Band gap and mean nearest-neighbour distance for a set of sheets that contain tellurium

This table holds calculated values for 12 sheets that contain tellurium. It gives their band gap and mean nearest-neighbour distance. LDA in VASP was used.

| crystal | band gap (eV) | mean nearest-neighbour distance (Å) |
|---|---|---|
| GeBi2Te4 | 0.92 | 2.99 |
| ScSbTe2Se | 0.79 | 2.85 |
| Mo4Te2Se5S | 1.50 | 2.50 |
| GaSnSbTe4 | 0.00 | 2.93 |
| WMo2Te6 | 1.20 | 2.69 |
| ZrTe2 | 0.00 | 2.86 |
| Ta3TeSeS4 | 0.00 | 2.49 |
| TiTe2 | 0.00 | 2.72 |
| PbSb2Te2Se2 | 0.19 | 2.92 |
| HfTe2 | 0.00 | 2.84 |
| In4TeSe2S | 1.42 | 2.60 |
| InSbTe2Se | 0.42 | 2.90 |

For Mo4Te2Se5S, the mean nearest-neighbour distance is 2.50 Å and the band gap is 1.50 eV. For Ta3TeSeS4, they are 2.49 Å and 0.00 eV. So the mean nearest-neighbour distance matches closely, but the band gap clearly differs. No clear tendency connects the mean nearest-neighbour distance with the band gap in these crystals.